### Density of states near the Fermi level, c-axis product of resistivity and mean free path and basal-plane Drude plasma energy across crystals of space group I4/mmm

Below you'll find density of states near the Fermi level, c-axis product of resistivity and mean free path and basal-plane Drude plasma energy for 7 crystals of space group I4/mmm. These are calculated values (r2SCAN, run in the unnamed plane-wave code). The mean atomic mass isn't a calculated result. It follows directly from the formula.

```
crystal   DOS within 0.2 eV of the Fermi level (states/eV per atom)  c-axis product of resistivity and mean free path (×10⁻¹⁶ Ω m²)  basal-plane Drude plasma energy (eV)  mean atomic mass (u)
InNi2Cu                                                       0.351                                                            6.62                                 5.159                 73.94
Cu2Ag                                                         0.288                                                            8.17                                 8.765                 78.32
Cu2AgAu                                                       0.277                                                            8.24                                 8.478                107.98
Ta3W2                                                         0.842                                                            9.01                                 7.574                182.11
LaPt2B2C                                                      0.337                                                           10.86                                 4.687                 93.78
LaRh2Si2                                                      0.479                                                           11.10                                 3.451                 80.18
TaNi3                                                         0.364                                                           14.79                                 4.477                 89.26
```

- Going up in c-axis product of resistivity and mean free path, the basal-plane Drude plasma energy mostly goes down: a larger c-axis product of resistivity and mean free path tends to come with a lower basal-plane Drude plasma energy.
- It doesn't hold for Cu2AgAu and InNi2Cu. With 8.24 ×10⁻¹⁶ Ω m² against 6.62 ×10⁻¹⁶ Ω m², Cu2AgAu has the larger c-axis product of resistivity and mean free path of the two, yet its basal-plane Drude plasma energy (8.478 eV) is higher than that of InNi2Cu (5.159 eV).
- For the 3 crystals that contain copper, the mean c-axis product of resistivity and mean free path is 7.68 ×10⁻¹⁶ Ω m². For all the others it is 11.44 ×10⁻¹⁶ Ω m².
- The c-axis product of resistivity and mean free path ranges from 6.62 ×10⁻¹⁶ Ω m² for InNi2Cu up to 14.79 ×10⁻¹⁶ Ω m² for TaNi3.